## Computed mean nearest-neighbour distance, density of states near the Fermi level and formation energy for crystals that contain molybdenum

For 9 crystals that contain molybdenum, we calculated the mean nearest-neighbour distance, density of states near the Fermi level and formation energy with r2SCAN, using the unnamed plane-wave code. The results are collected in the table below.

```json
[
  {"crystal": "ReMoO6", "structure": "P4mm", "mean nearest-neighbour distance (Å)": 1.812, "DOS within 0.2 eV of the Fermi level (states/eV per atom)": 0.2, "formation energy (eV/atom)": -1.896},
  {"crystal": "HfTiMo2N4", "structure": "P2/m", "mean nearest-neighbour distance (Å)": 2.173, "DOS within 0.2 eV of the Fermi level (states/eV per atom)": 0.3, "formation energy (eV/atom)": -1.062},
  {"crystal": "Nb2Mo3N5", "structure": "P-6m2", "mean nearest-neighbour distance (Å)": 2.191, "DOS within 0.2 eV of the Fermi level (states/eV per atom)": 0.4, "formation energy (eV/atom)": -0.760},
  {"crystal": "TiMoPb2O6", "structure": "I4/m", "mean nearest-neighbour distance (Å)": 2.135, "DOS within 0.2 eV of the Fermi level (states/eV per atom)": 0.4, "formation energy (eV/atom)": -2.103},
  {"crystal": "TaMo3N4", "structure": "C2/m", "mean nearest-neighbour distance (Å)": 2.168, "DOS within 0.2 eV of the Fermi level (states/eV per atom)": 0.4, "formation energy (eV/atom)": -0.649},
  {"crystal": "TiNb2MoN4", "structure": "P3m1", "mean nearest-neighbour distance (Å)": 2.182, "DOS within 0.2 eV of the Fermi level (states/eV per atom)": 0.4, "formation energy (eV/atom)": -1.127},
  {"crystal": "HfMo2C3", "structure": "P-3m1", "mean nearest-neighbour distance (Å)": 2.206, "DOS within 0.2 eV of the Fermi level (states/eV per atom)": 0.5, "formation energy (eV/atom)": -0.331},
  {"crystal": "Mo2SiGe", "structure": "P2_1", "mean nearest-neighbour distance (Å)": 2.458, "DOS within 0.2 eV of the Fermi level (states/eV per atom)": 0.6, "formation energy (eV/atom)": -0.195},
  {"crystal": "NbMoN2", "structure": "R-3m", "mean nearest-neighbour distance (Å)": 2.183, "DOS within 0.2 eV of the Fermi level (states/eV per atom)": 0.7, "formation energy (eV/atom)": -0.601}
]
```

A higher formation energy is mostly accompanied by a larger mean nearest-neighbour distance in this set, though not in every case. An example that departs from the trend is TaMo3N4. Its formation energy of −0.649 eV/atom lies above the −1.127 eV/atom of TiNb2MoN4, yet its mean nearest-neighbour distance is smaller: 2.168 Å against 2.182 Å. Among these crystals, Mo2SiGe has the largest mean nearest-neighbour distance, 2.458 Å, and ReMoO6 the smallest, 1.812 Å.